Sheets that contain indium and their computed electron affinity, minimum direct gap and ionisation energy

Here is what I got for 6 sheets that contain indium. The table lists their electron affinity, minimum direct gap and ionisation energy, all calculated with HSE06@PBE in GPAW 26.7.0. I took the crystal structures from an earlier relaxation with PBE+D3(BJ) and did not relax them again.

| crystal | form | electron affinity (eV) | minimum direct gap (eV) | ionisation energy (eV) |
|---|---|---|---|---|
| InSe | turned 180°, Se over Se | 4.297 | 1.880 | 6.12 |
| InBr3 | single layer | 4.064 | 4.058 | 8.09 |
| InAgI4 | 2 layers | 4.824 | 1.631 | 6.27 |
| InTe | parallel, Te over Te | 3.678 | 1.882 | 5.47 |
| InS | turned 180°, S over a hollow | 4.479 | 2.081 | 6.52 |
| In2S3 | 3 layers | 5.835 | 1.624 | 7.28 |

The minimum direct gap ranges from 1.624 eV for In2S3 up to 4.058 eV for InBr3. In general, the minimum direct gap goes down as the electron affinity goes up. Where the electron affinity is larger, the minimum direct gap tends to be smaller. One case that doesn't fit is InBr3 compared with InTe. The electron affinity of InBr3 is 4.064 eV and that of InTe is 3.678 eV, but the minimum direct gap of InBr3 (4.058 eV) is larger than the 1.882 eV of InTe.